The degree of spin polarisation near the Fermi level and density of states near the Fermi level given below for 9 crystals that contain copper were obtained from AM05 calculations performed with VASP. The atomic positions and cell parameters used were those obtained from a previous PBEsol relaxation. The mean atomic mass is fixed by the chemical formula and is therefore not a result of the calculations.

| crystal | structure | degree of spin polarisation (%) | DOS within 0.2 eV of the Fermi level (states/eV per atom) | mean atomic mass (u) |
|---|---|---|---|---|
| Ni7Cu | Fm-3m | 74 | 1.429 | 59.30 |
| Co7Cu | C2/m | 73 | 1.113 | 59.51 |
| CoCu | Amm2 | 66 | 0.981 | 61.24 |
| CoCuAgSn | R3m | 60 | 0.934 | 87.26 |
| BaTiCuH6 | F-43m | 87 | 0.858 | 28.31 |
| SrTiCuH6 | F-43m | 86 | 0.829 | 22.79 |
| Fe2Cu2Te3S | C2 | 20 | 0.825 | 81.71 |
| TiCuPbH6 | F-43m | 61 | 0.440 | 36.07 |
| InCuSn2O6 | Pmm2 | 67 | 0.241 | 51.18 |

The degree of spin polarisation near the Fermi level ranges from 20 % for Fe2Cu2Te3S to 87 % for BaTiCuH6. Crystals with a higher degree of spin polarisation near the Fermi level generally have a lower mean atomic mass, although the trend is not without exceptions. Co7Cu and TiCuPbH6 depart from this trend: Co7Cu has the higher degree of spin polarisation near the Fermi level (73 % against 61 %), yet its mean atomic mass is higher (59.51 u against 36.07 u). The 3 crystals that contain titanium have a mean degree of spin polarisation near the Fermi level of 78 %, compared with 60 % for the remainder.